**Computed defect formation energy, maximum shift of a host atom and outward shift of the neighbours of point defects in crystals that contain nitrogen**

We calculate the defect formation energy, maximum shift of a host atom and outward shift of the neighbours of 8 point defects in crystals that contain nitrogen with MACE-MPA-0+D3(BJ), using MACE 0.3.16, and collect the results below.

| crystal | crystal structure | defect | defect formation energy (eV) | max. shift of a host atom (Å) | mean outward shift of neighbours (Å) |
|---|---|---|---|---|---|
| AlGaInN3 | P3m1 | Ga vacancy, cell of 23 atoms | 3.74 | 0.14 | 0.131 |
| YSc2InN4 | P4mm | In vacancy, cell of 31 atoms | 3.03 | 0.15 | 0.113 |
| Si2GeN4 | Pm | Ge vacancy (site 1 of 2), cell of 41 atoms | 9.23 | 0.15 | −0.023 |
| Y2Sc2AlN5 | R3m | Y vacancy (site 1 of 2), cell of 29 atoms | 7.36 | 0.15 | 0.151 |
| B4PN3 | P-43m | P vacancy, cell of 63 atoms | 0.68 | 0.18 | 0.184 |
| Zr3Hf3N8 | Imm2 | Zr vacancy (6-fold site), cell of 27 atoms | 9.68 | 0.20 | 0.147 |
| AlB2PN2 | Cm | N vacancy (next to 2 B), cell of 35 atoms | 3.11 | 0.46 | 0.170 |
| ZnN6 | C2 | Zn vacancy, cell of 27 atoms | 2.04 | 0.60 | 0.198 |

Crystals with a larger maximum shift of a host atom mostly have a larger outward shift of the neighbours as well. Compare the Ge vacancy in Si2GeN4 and the Ga vacancy in AlGaInN3. The maximum shift of a host atom of the Ge vacancy in Si2GeN4 is larger, 0.15 Å against 0.14 Å, yet its outward shift of the neighbours of −0.023 Å is smaller than the 0.131 Å of the Ga vacancy in AlGaInN3.

The defects carry no charge. Their energies assume that atoms are exchanged with the pure elements.